**Maximum atomic spin moment and minimum optical phonon frequency for a set of crystals that contain oxygen**

The table lists maximum atomic spin moment and minimum optical phonon frequency for 9 crystals that contain oxygen, calculated with PBEsol in the unnamed code.

| crystal | structure | max. spin moment of an atom (μB) | min. optical phonon at Γ (cm⁻¹) |
|---|---|---|---|
| ZrRu2PbO6 | P4/mmm | 0.3 | -295.9 |
| TiVO4 | Pc | 0.7 | 134.3 |
| RbCeSeO | Pmm2 | 0.8 | 51.4 |
| MgNiO2 | R-3m | 1.5 | 233.9 |
| NaCoTeO | R3m | 1.6 | 97.1 |
| ScFeBi2O6 | P4/mmm | 2.1 | -200.7 |
| Cr2GaAuO4 | C2/m | 2.3 | 54.8 |
| CrBiO3 | R32 | 2.4 | 80.5 |
| Ti2MnPbO6 | P4/mmm | 4.5 | -195.0 |

No pattern connecting minimum optical phonon frequency and maximum atomic spin moment emerges from this table.

A negative frequency in this table stands for an imaginary frequency, so the structure is not stable in this form.